Table of minimum direct gap and effective electron mass for crystals that contain lithium

The minimum direct gap and effective electron mass were calculated for 9 crystals that contain lithium. The method is r2SCAN. The program is Quantum ESPRESSO. Relaxation of the structures was done earlier, with PBE. The mean atomic mass is not a calculated result. It follows from the formula.

```
crystal             minimum direct gap (eV)  mean atomic mass (u)  electron mass (mₑ)
Li3AgO3 (P4_2/mnm)                    1.692                    25                 1.2
Li2TiO3 (C2/c)                        3.017                    18                 1.1
Li4AgI5 (I4/mmm)                      3.340                    77                 0.8
LiAgH2 (Pmn2_1)                       2.382                    29                 0.6
LiHO (Pmc2_1)                         5.119                     8                 0.5
CsLi3O2 (P-3m1)                       2.504                    31                 0.5
BaLi2MgP2O8 (P-3)                     6.383                    26                 0.5
NaLiCl2 (P4/mmm)                      6.178                    25                 0.4
Li2HIO (Pnma)                         4.929                    32                 0.4
```

Split the table into the 3 crystals that contain silver and the rest. The mean effective electron mass is 0.9 mₑ for the first group and 0.6 mₑ for the second. The minimum direct gap and the effective electron mass tend to move in opposite directions. A larger minimum direct gap mostly goes with a smaller effective electron mass. One exception is BaLi2MgP2O8. It has a larger minimum direct gap than Li2HIO (6.383 eV against 4.929 eV), but a larger effective electron mass (0.5 mₑ against 0.4 mₑ).